## Table of minimum optical phonon frequency, Debye temperature and shear modulus for crystals of space group C2/m

The 8 crystals of space group C2/m in this table are compared by minimum optical phonon frequency, Debye temperature and shear modulus. The calculations used SevenNet-l3i5 and were run in SevenNet 0.13.0.

\begin{tabular}{lrrr}
\hline
crystal & min. optical phonon at Γ (cm⁻¹) & elastic Debye temperature (K) & shear modulus (GPa) \\
\hline
Ni5Pt & 75.27 & 360.78 & 68.9 \\
CoW3Si6Ge2 & 70.74 & 414.94 & 82.4 \\
RbSrFe4As4 & 63.45 & 254.35 & 25.0 \\
Hf4ZnPt & 49.41 & 181.99 & 29.1 \\
Ta2Nb2CrN5 & 35.93 & 371.05 & 62.1 \\
Cd4PbSe5 & 35.77 & 213.48 & 24.5 \\
Sr2MgB2S6 & 34.53 & 269.34 & 14.6 \\
TaPb2SbS6 & -61.35 & 167.11 & 12.7 \\
\hline
\end{tabular}

Of the crystals listed, CoW3Si6Ge2 has the highest shear modulus, 82.4 GPa, and TaPb2SbS6 has the lowest, 12.7 GPa. There is a general tendency for the minimum optical phonon frequency to be higher where the shear modulus is higher. Ta2Nb2CrN5 and RbSrFe4As4 run against this tendency. Although the shear modulus of Ta2Nb2CrN5 is higher, 62.1 GPa as against 25.0 GPa, its minimum optical phonon frequency (35.93 cm⁻¹) is lower than that of RbSrFe4As4 (63.45 cm⁻¹).

By convention, the table reports imaginary phonon frequencies as negative numbers. Any such value means that this form of the structure is not stable. Such calculations leave open whether all these crystals can be made. Several of them exist only on paper.